This covers 8 crystals that contain manganese. For each one the table gives elastic constant C12, elastic constant C13, maximum zone-centre phonon frequency without LO shift and formation energy, calculated with PET-OMat-S in UPET 0.3.1.

| crystal | structure | C12 (GPa) | C13 (GPa) | max. phonon at Γ, no LO shift (cm⁻¹) | formation energy (eV/atom) |
|---|---|---|---|---|---|
| Mn3Pt2Re3 | P-6m2 | 195 | 177 | 240.5 | −0.1385 |
| MnNi3Pt2 | P4/mmm | 117 | 153 | 254.6 | −0.0895 |
| Sc2MnSiN4 | P-6m2 | 217 | 94 | 661.1 | −0.8411 |
| Mn2Ir7 | P-31m | 122 | 89 | 247.4 | −0.1035 |
| Mn6Cd2CN | P4/mmm | 75 | 77 | 568.3 | −0.0569 |
| Mn2Fe3Co | P3m1 | 94 | 70 | 281.5 | 0.0386 |
| Mn3CrGe4 | R3 | 61 | 66 | 299.7 | −0.1203 |
| MnCuTe2 | P4/mmm | 49 | 29 | 158.6 | −0.0339 |

There is a rough inverse trend. A higher elastic constant C12 mostly comes with a lower formation energy. Mn3CrGe4 and MnNi3Pt2 are a counterexample. With 117 GPa against 61 GPa, MnNi3Pt2 has the higher elastic constant C12. But its formation energy is higher: −0.0895 eV/atom, against −0.1203 eV/atom for Mn3CrGe4.